## Computed volume per atom, net spin moment per atom and formation energy for crystals that contain iron

The entries in the table are the volume per atom, net spin moment per atom and formation energy of 9 crystals that contain iron, computed with PBE in VASP 6.6.1. Unlike the other columns, the mean atomic mass needs no calculation. It is fixed by the formula alone.

```
crystal,structure,volume per atom (Å³),mean atomic mass (u),net moment per atom (μB),formation energy (eV/atom)
Fe2Pt3,I4/mmm,14.3,139.39,1.37,-0.226
YGaFe,Pnma,18.8,71.49,0.00,-0.317
Fe2Co3Pd,P3m1,12.1,65.82,1.78,0.091
Nb2Fe3Si,P-3m1,13.3,63.57,0.00,-0.417
Fe6As2P,Imm2,11.9,57.32,1.05,-0.235
MnFe2Ni,P2/m,10.9,56.33,1.13,0.103
Y2FeSi3,P6_3/mmc,18.6,52.99,0.00,-0.689
CaFe2PbO6,P4/mmm,11.3,45.50,0.72,-1.540
Mg2FeB6,C2/m,8.9,18.81,0.24,-0.097
```

Crystals with a larger net spin moment per atom tend to have a higher formation energy as well, although the trend is not without exceptions. The trend does not hold for CaFe2PbO6 and YGaFe. With 0.72 μB, CaFe2PbO6 has the larger net spin moment per atom (against 0.00 μB for YGaFe), but its formation energy is lower: -1.540 eV/atom against -0.317 eV/atom. Another case of this kind is Fe6As2P compared with Mg2FeB6. Although the net spin moment per atom of Fe6As2P (1.05 μB) is larger than that of Mg2FeB6 (0.24 μB), the formation energy of Fe6As2P (-0.235 eV/atom) is lower than that of Mg2FeB6 (-0.097 eV/atom).

We should keep in mind that volumes from PBE tend to be slightly larger than measured, which makes the densities slightly too low.